We calculated the maximum gap near the Fermi level and substitution energy for 8 copper-doped crystals with r2SCAN in VASP 6.6.1, and the results are listed below.

\begin{tabular}{lrrrr}
\hline
crystal & crystal structure & defect & max. gap near the Fermi level (eV) & substitution energy (eV) \\
\hline
MgCd5Te6 & P3m1 & Cu-doped, cell of 36 atoms & 1.15 & 1.51 \\
Li3NbS4 & P-43m & Cu-doped, cell of 32 atoms & 2.45 & 1.65 \\
Zn2Cd2HgS5 & R3m & Cu-doped, cell of 40 atoms & 1.06 & 1.91 \\
Mg3ZnO4 & P2/m & Cu-doped, cell of 32 atoms & 1.78 & 2.01 \\
MgZnGeO4 & Imma & Cu-doped, cell of 28 atoms & 0.81 & 2.11 \\
MgGeAs2 & I-42d & Cu-doped, cell of 40 atoms & 1.02 & 2.20 \\
BaMg2P2 & P-3m1 & Cu-doped, cell of 30 atoms & 1.23 & 2.38 \\
GaN & zinc blende & Cu-doped, cell of 32 atoms & 1.41 & 4.28 \\
\hline
\end{tabular}

For this set of crystals, there is no clear link between the maximum gap near the Fermi level and the substitution energy. The largest maximum gap near the Fermi level belongs to Cu-doped Li3NbS4 (2.45 eV), and the smallest to Cu-doped MgZnGeO4 (0.81 eV).

A quick note on the defects: they are neutral, and the energies refer to atoms exchanged with the pure elements.